**Crystals that contain praseodymium: net spin moment per atom and density of states near the Fermi level**

For 9 crystals that contain praseodymium, the net spin moment per atom and density of states near the Fermi level below were calculated with WC using FLEUR MaX-R8.1. All calculations use structures relaxed earlier with PBEsol. The mean atomic mass is taken from the formula, not from any calculation.

| crystal | structure | net moment per atom (μB) | mean atomic mass (u) | DOS within 0.2 eV of the Fermi level (states/eV per atom) |
|---|---|---|---|---|
| Pr3InO | Pm-3m | 1.4 | 110.71 | 5.05 |
| PrAs | rock salt | 1.0 | 107.92 | 6.16 |
| Pr2TeO2 | P-3m1 | 0.8 | 88.28 | 3.43 |
| Pr2SeO2 | P-3m1 | 0.8 | 78.56 | 3.38 |
| Pr2SO2 | P-3m1 | 0.8 | 69.18 | 3.29 |
| PrScZnAg | P4mm | 0.6 | 89.78 | 3.05 |
| Pr2CuO4 | I4/mmm | 0.5 | 58.48 | 2.75 |
| PrPt3 | Cu3Au type | 0.4 | 181.54 | 2.01 |
| PrO2 | fluorite | 0.3 | 57.64 | 2.43 |

Pr3InO has the largest net spin moment per atom in the table (1.4 μB), PrO2 the smallest net spin moment per atom (0.3 μB). Net spin moment per atom and density of states near the Fermi level tend to rise together: a larger net spin moment per atom mostly means a higher density of states near the Fermi level. The tendency fails for Pr3InO compared with PrAs: net spin moment per atom 1.4 μB against 1.0 μB, yet density of states near the Fermi level 5.05 states/eV per atom against 6.16 states/eV per atom, so its density of states near the Fermi level is lower despite its larger net spin moment per atom.